**Calculated mean nearest-neighbour distance and density for a set of crystals of three elements**

Calculations with SevenNet-l3i5 in SevenNet 0.13.0 provided the mean nearest-neighbour distance and density of the 9 crystals of three elements collected in the following table. The mean atomic mass follows from the formula of each compound and is included for reference, not as a calculated result.

```
crystal	structure	mean atomic mass (u)	mean nearest-neighbour distance (Å)	density (g/cm³)
NaNiO2	C2/m	28	2.0311	4.61
Si3GeO8	P2/m	24	1.8011	4.69
SrMnO3	P6_3/mmc	38	2.0887	5.15
Y2TeO2	I4/mmm	67	2.4989	5.71
Ge2SnTe3	I4/mmm	108	3.0196	6.13
Cu4NF	P-43m	48	1.8136	6.16
CdNi3O4	C2/m	44	2.1245	7.05
Li2GaPt	F-43m	70	2.6273	8.29
CoAuAs2	P-3m1	101	2.4647	9.86
```

As a rule, though with some deviations, the crystals whose density is higher are also those whose mean atomic mass is higher. One deviation concerns CdNi3O4 and Y2TeO2. The density is higher for CdNi3O4, at 7.05 g/cm³ against 5.71 g/cm³, but the mean atomic mass of CdNi3O4, 44 u, is lower than that of Y2TeO2, 67 u. The volume per atom of Y2TeO2 is 19.63 Å³, whereas that of CdNi3O4 is 10.37 Å³. Because density is the mean atomic mass divided by this volume, the more spacious arrangement of Y2TeO2 makes it the less dense crystal even though its atoms are heavier. Ge2SnTe3 and Cu4NF have nearly the same density, 6.13 g/cm³ and 6.16 g/cm³, yet their mean atomic masses differ clearly, at 108 u and 48 u.